**Table of calculated surface energy and mean nearest-neighbour distance for films with (10-10) faces that contain nitrogen**

The following table contains 12 films with (10-10) faces that contain nitrogen. For each, the surface energy and mean nearest-neighbour distance were computed with PET-MAD-S 1.6 in UPET.

\begin{tabular}{lrrrr}
\hline
crystal & crystal structure & film & surface energy (J/m²) & mean nearest-neighbour distance (Å) \\
\hline
Ba3BiN(10-10) & P6\_3/mmc & 20.2 Å & 0.4 & 2.888 \\
ZrN(10-10) & NiAs type & 13.8 Å & 2.3 & 2.254 \\
Hf2CN(10-10) & P-3m1 & 5.5 Å & 2.8 & 2.204 \\
Zr2TiN3(10-10) & P-3m1 & 10.9 Å & 2.7 & 2.125 \\
TiMoN2(10-10) & P-3m1 & 9.9 Å & 1.9 & 2.086 \\
Ta2NbN3(10-10) & P-62c & 9.1 Å & 3.1 & 2.034 \\
ZrTiN2(10-10) & R-3m & 5.3 Å & 2.7 & 1.998 \\
Ti3CN2(10-10) & P-3m1 & 5.2 Å & 3.4 & 1.936 \\
AlGa3In2N6(10-10) & P31m & 4.9 Å & 1.7 & 1.905 \\
AlGa5N6(10-10) & P31m & 14.4 Å & 1.9 & 1.896 \\
GaN(10-10) & wurtzite & 11.2 Å & 1.8 & 1.891 \\
BN(10-10) & wurtzite & 8.8 Å & 2.2 & 1.495 \\
\hline
\end{tabular}

For the crystals listed, the mean nearest-neighbour distance gives no reliable indication of the surface energy.